On the net spin moment per atom and band gap of crystals that contain manganese

Calculations with AM05+U in VASP 6.6.1 provide the net spin moment per atom and band gap of 7 crystals that contain manganese, which are set out in the table below. The geometries were not relaxed anew here, but taken from an earlier relaxation with PBEsol.

<table>
<tr><th>crystal</th><th>structure</th><th>net moment per atom (μB)</th><th>band gap (eV)</th></tr>
<tr><td>DyMn2Si2</td><td>I4/mmm</td><td>1.6</td><td>0.00</td></tr>
<tr><td>Ba2VMnO6</td><td>P4/mmm</td><td>0.4</td><td>0.00</td></tr>
<tr><td>Ba2MnCrO6</td><td>P4/mmm</td><td>0.5</td><td>0.00</td></tr>
<tr><td>Ba2MnFeO6</td><td>P4/mmm</td><td>0.7</td><td>0.00</td></tr>
<tr><td>MnPb4Te3S2</td><td>C2/m</td><td>0.5</td><td>0.16</td></tr>
<tr><td>MnAl2Te4</td><td>Fmm2</td><td>0.0</td><td>1.01</td></tr>
<tr><td>MnSe</td><td>rock salt</td><td>0.0</td><td>1.50</td></tr>
</table>

In most cases, a crystal whose band gap is larger than that of another has the smaller net spin moment per atom of the two, though some pairs depart from this pattern. The comparison between MnPb4Te3S2 and Ba2VMnO6 does not fit this picture. The band gap of MnPb4Te3S2 is 0.16 eV, larger than the 0.00 eV of Ba2VMnO6, but the net spin moment per atom of MnPb4Te3S2 is larger, at 0.5 μB compared with 0.4 μB.